Bulk modulus, volume per atom and density of crystals of space group Pmm2

Calculations with PET-OMat-S, run in UPET 0.3.1, provide the bulk modulus, volume per atom and density of the 10 crystals of space group Pmm2 in the table below.

| crystal | bulk modulus (GPa) | volume per atom (Å³) | density (g/cm³) |
|---|---|---|---|
| Li2Mg2BiAs | 42 | 20.450 | 4.69 |
| AlGaIn2As4 | 54 | 26.535 | 4.90 |
| DyZrHf2 | 79 | 24.375 | 10.40 |
| Sr2Cu2SiGe | 50 | 23.278 | 4.79 |
| TaNbCoRu5 | 254 | 14.393 | 12.09 |
| HfTiCuAs3 | 109 | 17.324 | 8.22 |
| Nb2V3Mo3 | 200 | 15.519 | 8.38 |
| Zr2HfMoO8 | 172 | 11.117 | 7.28 |
| Zr2HfVN4 | 234 | 11.345 | 8.56 |
| Fe3Co4Ni5 | 178 | 10.987 | 8.77 |

Of all entries, TaNbCoRu5 has the highest bulk modulus, at 254 GPa, and Li2Mg2BiAs the lowest bulk modulus, at 42 GPa. When we move to crystals whose bulk modulus is higher, the density mostly becomes higher too. Nb2V3Mo3 runs against this tendency: its bulk modulus is higher than that of DyZrHf2 (200 GPa against 79 GPa), yet its density is lower (8.38 g/cm³ against 10.40 g/cm³). The mean bulk modulus is 68 GPa among the 3 crystals that contain arsenic, compared with 167 GPa among the others.